Calculated effective electron mass, minimum direct gap, effective hole mass and volume per atom for crystals of three elements

Calculated values only: effective electron mass, minimum direct gap, effective hole mass and volume per atom of 10 crystals of three elements, obtained with VASP at the r2SCAN+rVV10 level.

```json
[
  {"crystal": "LiCdAs (half-Heusler)", "electron mass (mₑ)": 0.038, "minimum direct gap (eV)": 0.43, "hole mass (mₑ)": 0.09, "volume per atom (Å³)": 20.46},
  {"crystal": "GeSnSe2 (Pmn2_1)", "electron mass (mₑ)": 0.316, "minimum direct gap (eV)": 1.12, "hole mass (mₑ)": 0.28, "volume per atom (Å³)": 25.32},
  {"crystal": "Sc5BN6 (R32)", "electron mass (mₑ)": 1.024, "minimum direct gap (eV)": 2.44, "hole mass (mₑ)": 0.69, "volume per atom (Å³)": 12.43},
  {"crystal": "HfSnS4 (P3m1)", "electron mass (mₑ)": 0.564, "minimum direct gap (eV)": 2.11, "hole mass (mₑ)": 0.93, "volume per atom (Å³)": 22.81},
  {"crystal": "Ga2Ge2O5 (P-3m1)", "electron mass (mₑ)": 0.846, "minimum direct gap (eV)": 1.13, "hole mass (mₑ)": 1.10, "volume per atom (Å³)": 11.53},
  {"crystal": "AlHO2 (Pmn2_1)", "electron mass (mₑ)": 0.399, "minimum direct gap (eV)": 6.98, "hole mass (mₑ)": 1.18, "volume per atom (Å³)": 6.96},
  {"crystal": "MgH2O2 (P-3m1)", "electron mass (mₑ)": 0.447, "minimum direct gap (eV)": 5.28, "hole mass (mₑ)": 1.31, "volume per atom (Å³)": 7.73},
  {"crystal": "TaAgO3 (R-3c)", "electron mass (mₑ)": 0.473, "minimum direct gap (eV)": 2.29, "hole mass (mₑ)": 1.79, "volume per atom (Å³)": 12.04},
  {"crystal": "La2MgO4 (I4/mmm)", "electron mass (mₑ)": 0.549, "minimum direct gap (eV)": 2.94, "hole mass (mₑ)": 1.79, "volume per atom (Å³)": 13.40},
  {"crystal": "PbTeO3 (P2_1/m)", "electron mass (mₑ)": 1.773, "minimum direct gap (eV)": 2.61, "hole mass (mₑ)": 2.28, "volume per atom (Å³)": 17.03}
]
```

In general, the volume per atom falls as the minimum direct gap rises, with a few departures. PbTeO3 and Ga2Ge2O5 go against this: PbTeO3 has the larger minimum direct gap (2.61 eV against 1.13 eV), yet its volume per atom is larger, 17.03 Å³ against 11.53 Å³. Of all entries, GeSnSe2 has the largest volume per atom (25.32 Å³) and AlHO2 the smallest (6.96 Å³). Compare GeSnSe2 and Ga2Ge2O5. Their minimum direct gaps almost match (1.12 eV, 1.13 eV), while their volumes per atom differ clearly (25.32 Å³, 11.53 Å³).